The values in the table were obtained from PBEsol calculations in VASP 6.6.1 and cover the distance to the site's neighbours, density of states near the Fermi level and change in volume per atom of 9 point defects in crystals that contain carbon.

<table>
<tr><th>crystal</th><th>crystal structure</th><th>defect</th><th>mean distance to neighbours (Å)</th><th>DOS within 0.4 eV of the Fermi level (states/eV per atom)</th><th>change in volume (%)</th></tr>
<tr><td>Ti6AlGaC2</td><td>P4/mmm</td><td>8.33% Mg</td><td>2.0708</td><td>0.6</td><td>0.72</td></tr>
<tr><td>Si7C</td><td>P-43m</td><td>Ge-doped, cell of 32 atoms</td><td>2.1128</td><td>0.1</td><td>0.50</td></tr>
<tr><td>Ti4NbC2N3</td><td>R3m</td><td>16.7% O</td><td>2.2065</td><td>0.4</td><td>0.47</td></tr>
<tr><td>TaNb2CN2</td><td>P-6m2</td><td>Mo-doped, cell of 24 atoms</td><td>2.2131</td><td>0.3</td><td>-0.78</td></tr>
<tr><td>HfC</td><td>I4/mmm</td><td>6.25% N, +1% biaxial strain in the (001) plane</td><td>2.3182</td><td>0.1</td><td>-0.17</td></tr>
<tr><td>Hf2CN</td><td>R-3m</td><td>25% Zr, −0.5% biaxial strain in the (0001) plane</td><td>2.3195</td><td>0.2</td><td>0.65</td></tr>
<tr><td>Si8GeC3</td><td>P3m1</td><td>P-doped, cell of 36 atoms</td><td>2.3326</td><td>0.2</td><td>4.06</td></tr>
<tr><td>Ga2Fe6C</td><td>P4/mmm</td><td>12.5% Zn</td><td>2.5936</td><td>0.8</td><td>0.03</td></tr>
<tr><td>HfTi3C3N</td><td>R3m</td><td>16.7% Pb</td><td>2.5966</td><td>0.3</td><td>8.14</td></tr>
</table>

A nearly equal distance to the site's neighbours did not mean a similar density of states near the Fermi level: Ga2Fe6C with 12.5% Zn (2.5936 Å) and HfTi3C3N with 16.7% Pb (2.5966 Å) gave a density of states near the Fermi level of 0.8 states/eV per atom and 0.3 states/eV per atom, respectively. Comparing the distance to the site's neighbours with the density of states near the Fermi level gave no clear pattern for the crystals in the table. The 3 crystals that contain hafnium had a mean density of states near the Fermi level of 0.2 states/eV per atom, against 0.4 states/eV per atom for the remaining crystals.